Calculated change in volume per atom and maximum atomic spin moment of oxygen-doped crystals

The table below lists the change in volume per atom and maximum atomic spin moment of 12 oxygen-doped crystals, all calculated with r2SCAN in VASP.

```
crystal  crystal structure                     defect  change in volume (%)  max. spin moment of an atom (μB)
FeF3                  R-3c  O-doped, cell of 32 atoms                  -0.5                             4.327
Fe2N                 P-31m  O-doped, cell of 27 atoms                   0.8                             3.199
RbBr             rock salt  O-doped, cell of 32 atoms                  -2.3                             0.789
KCl              CsCl type  O-doped, cell of 32 atoms                  -1.7                             0.772
LiF               wurtzite  O-doped, cell of 36 atoms                   0.5                             0.725
Rb2SiF6              Fm-3m  O-doped, cell of 36 atoms                   0.5                             0.721
CaF2              fluorite  O-doped, cell of 24 atoms                   0.6                             0.717
BaIF                P4/nmm  O-doped, cell of 24 atoms                   0.2                             0.637
Si2SnN4                 Cc  O-doped, cell of 28 atoms                   0.5                             0.289
Al5GaN6               P31m  O-doped, cell of 36 atoms                   1.0                             0.283
Al2PN                   Cm  O-doped, cell of 36 atoms                  -1.9                             0.128
ScAlN2                P3m1  O-doped, cell of 36 atoms                  -0.6                             0.083
```

Neither a rising nor a falling tendency of the change in volume per atom with the maximum atomic spin moment can be made out in these data. For the 3 crystals that contain aluminium, the maximum atomic spin moment averages 0.165 μB. The remaining entries average 1.353 μB.